Worked example on crystals of space group P-6m2: volume per atom and c-axis thermal expansion coefficient at 300 K

The values in the table were not taken from experiment but calculated with PET-OMAD-S in UPET: they gave the volume per atom and c-axis thermal expansion coefficient at 300 K of 6 crystals of space group P-6m2.

| crystal | volume per atom (Å³) | c-axis thermal expansion coefficient at 300 K (×10⁻⁶/K) |
|---|---|---|
| BaAgAs | 27.08 | 28.4 |
| BaLiAs | 26.31 | 27.5 |
| NiIr3 | 13.28 | 10.5 |
| NiRu2Mo | 13.21 | 8.0 |
| NiIrRu2 | 12.92 | 9.1 |
| NiRh3 | 12.81 | 8.6 |

On the whole, the volume per atom was larger where the c-axis thermal expansion coefficient at 300 K was larger. Comparing NiIrRu2 with NiRu2Mo gave a counterexample. The c-axis thermal expansion coefficient at 300 K of NiIrRu2, 9.1 ×10⁻⁶/K, was larger than that of NiRu2Mo, 8.0 ×10⁻⁶/K, whereas its volume per atom, 12.92 Å³, was smaller than the 13.21 Å³ found for NiRu2Mo.